Comparing films with (010) faces by density of states near the Fermi level and work function

What follows is a set of 14 films with (010) faces, with the density of states near the Fermi level and work function of each worked out by calculation with LDA in SIESTA. Before any of these values were calculated, the structures were relaxed using PBEsol.

| crystal | crystal structure | film | DOS within 0.2 eV of the Fermi level (states/eV per atom) | work function (eV) |
|---|---|---|---|---|
| RhIr3(010) | C2/m | 5.4 Å | 1.85 | 4.9 |
| Pd2RhIr(010) | C2/m | 8.1 Å | 1.61 | 4.9 |
| Pd7Se2(010) | P2_1/c | 5.3 Å | 0.89 | 5.0 |
| Pd3P(010) | Pnma | 3.7 Å | 0.78 | 4.7 |
| AgAuPt2(010) | C2/m | 8.4 Å | 0.76 | 5.2 |
| HfNiSiGe(010) | P2_1/m | 7.3 Å | 0.71 | 4.4 |
| Pt2SiGe(010) | P2_1/m | 3.6 Å | 0.62 | 5.0 |
| HfPtSi2(010) | Pmc2_1 | 13.6 Å | 0.56 | 3.2 |
| SiGeP2(010) | Cm | 5.2 Å | 0.49 | 5.1 |
| CoNiSi2(010) | Pmc2_1 | 11.5 Å | 0.49 | 4.1 |
| CoPtSi2(010) | Pmc2_1 | 5.9 Å | 0.46 | 4.8 |
| Al2SbAs(010) | Cm | 7.9 Å | 0.37 | 4.5 |
| PtGe(010) | Pnma | 3.7 Å | 0.33 | 5.2 |
| PtIrSi2(010) | Pmc2_1 | 18.1 Å | 0.18 | 4.8 |

As far as this table goes, the work function and the density of states near the Fermi level seem to be unrelated.